### Ionisation energy and surface energy of films with (110) faces

The ionisation energy and surface energy tabulated here were calculated for 13 films with (110) faces. The calculations used PBE and were run in Quantum ESPRESSO.

| crystal | crystal structure | film | ionisation energy (eV) | surface energy (J/m²) |
|---|---|---|---|---|
| Cs2GaAgF6(110) | Fm-3m | 9.5 Å | 6.38 | 0.29 |
| SiO2(110) | rutile | 12.0 Å | 7.97 | 1.00 |
| TiSnO4(110) | I4_1md | 9.5 Å | 7.75 | 0.75 |
| ScN(110) | rock salt | 6.4 Å | 3.51 | 2.48 |
| CsH(110) | CsCl type | 8.2 Å | 2.84 | 0.16 |
| Al2O3(110) | C2/m | 8.6 Å | 6.43 | 1.78 |
| Ca4ZnO5(110) | I4/m | 5.3 Å | 3.20 | 1.10 |
| GaAs(110) | zinc blende | 8.2 Å | 4.95 | 0.56 |
| KCl(110) | CsCl type | 8.1 Å | 5.54 | 0.18 |
| NaCl(110) | rock salt | 14.1 Å | 6.26 | 0.32 |
| CaHF(110) | half-Heusler | 11.6 Å | 4.89 | 0.54 |
| KI(110) | CsCl type | 15.4 Å | 5.03 | 0.12 |
| Sc2InN3(110) | I4/mmm | 4.6 Å | 4.00 | 0.93 |

In this table the surface energy and the ionisation energy vary without any obvious connection to one another. In terms of surface energy, ScN(110) (2.48 J/m²) and KI(110) (0.12 J/m²) mark the two ends of the range.